Here you find 10 elemental crystals with their mean nearest-neighbour distance and Debye temperature, each calculated with optB88-vdW in CP2K.

```
crystal  structure  mean nearest-neighbour distance (Å)  elastic Debye temperature (K)
Ge        P6_3/mmc                                 2.50                            326
Ta             bcc                                 2.87                            253
Rh             fcc                                 2.72                            476
Ru             fcc                                 2.70                            537
Mo             bcc                                 2.74                            448
Ir             fcc                                 2.74                            430
Te          P3_121                                 2.92                            160
Si        P6_3/mmc                                 2.36                            646
Nb             bcc                                 2.87                            181
Sn        P6_3/mmc                                 2.89                            195
```

- You can see a tendency for the Debye temperature to be lower where the mean nearest-neighbour distance is larger.
- Compare Rh and Ge: the mean nearest-neighbour distance is 2.72 Å for Rh and 2.50 Å for Ge, while the Debye temperature is 476 K and 326 K. So Rh has the larger mean nearest-neighbour distance but a higher Debye temperature.
- Of all entries, Si shows the highest Debye temperature (646 K) and Te the lowest (160 K).